The table below lists the band gap and volume per atom of 11 crystals that contain indium, all of which I calculated with vdW-DF in SIESTA.

```
crystal	band gap (eV)	volume per atom (Å³)
Al3InO6 (R3)	3.29	10.0
ScAl2InO6 (Imm2)	2.16	10.3
AlInO3 (Imma)	1.54	10.7
Sc3AlInN5 (Cm)	1.29	11.6
Sc4In3N7 (R3m)	0.93	12.6
YScIn2N4 (Fmmm)	0.97	13.7
AlGaIn2N4 (Fmm2)	0.74	14.1
LiIn2Ir (Heusler)	0.00	18.4
AlGaIn2P4 (Fmm2)	1.03	24.8
GaInP2 (P3m1)	0.32	25.1
AlGaIn2Sb4 (Fmm2)	0.00	35.3
```

As far as I can see, the band gap tends to be smaller where the volume per atom is larger, with some exceptions. An example that breaks the pattern is AlGaIn2P4 compared with Sc4In3N7. Its volume per atom (24.8 Å³) is larger than that of Sc4In3N7 (12.6 Å³), and still its band gap (1.03 eV) is larger than the 0.93 eV of Sc4In3N7.